Numerical experiment: electron affinity and band gap of films that contain selenium

In this experiment 16 films that contain selenium were calculated with PW91 in SIESTA, and their electron affinity and band gap are set out below. Geometries were taken from a prior relaxation with PBEsol.

| crystal | crystal structure | film | electron affinity (eV) | band gap (eV) |
|---|---|---|---|---|
| PtTeSe(11-20) | P3m1 | 3.9 Å | 4.1 | 0.179 |
| OsSe2(001) | Pa-3 | 5.9 Å | 4.6 | 0.210 |
| Pb5TeSeS3(11-20) | R3m | 6.4 Å | 3.8 | 0.616 |
| GaCuSe2(110) | I-42d | 5.9 Å | 4.6 | 0.674 |
| AlInSe3(11-20) | R3c | 6.6 Å | 4.9 | 0.741 |
| LiAsSe2(010) | Cc | 8.1 Å | 4.5 | 0.750 |
| Pb5Se4S(110) | I4/mmm | 9.1 Å | 3.6 | 0.768 |
| Sn2SeS3(110) | Imm2 | 5.2 Å | 4.5 | 1.052 |
| Ca2Ge2Te3Se3(010) | Cm | 4.8 Å | 3.6 | 1.312 |
| HgCdSe2(11-20) | P3m1 | 8.7 Å | 4.2 | 1.373 |
| Pb5Te2Se2S(11-20) | R3m | 4.4 Å | 3.2 | 1.478 |
| Pb3Se2C3O7(010) | – | 8 Å, Se at the surface | 3.3 | 1.697 |
| CsRbSe(100) | P4/nmm | 11.5 Å | 0.8 | 1.857 |
| Cd5SeS4(11-20) | R3m | 4.2 Å | 3.5 | 2.326 |
| MgSe(11-20) | wurtzite | 6.3 Å | 3.0 | 3.004 |
| Mg2Zn3Se2S3(11-20) | R3m | 3.9 Å | 2.9 | 3.304 |

No crystal in the table exceeds Mg2Zn3Se2S3(11-20) in band gap (3.304 eV), and none falls below PtTeSe(11-20) (0.179 eV). The electron affinity and the band gap broadly run against each other: crystals whose electron affinity is larger mostly have a smaller band gap. AlInSe3(11-20) and PtTeSe(11-20) do not fit the pattern. With 4.9 eV, AlInSe3(11-20) has a larger electron affinity than PtTeSe(11-20) with 4.1 eV, yet the band gap of AlInSe3(11-20) (0.741 eV) is larger than that of PtTeSe(11-20) (0.179 eV). Sn2SeS3(110) and Pb5TeSeS3(11-20) likewise depart from the tendency. With 4.5 eV against 3.8 eV, Sn2SeS3(110) has the larger electron affinity, but its band gap (1.052 eV) is larger than that of Pb5TeSeS3(11-20) (0.616 eV).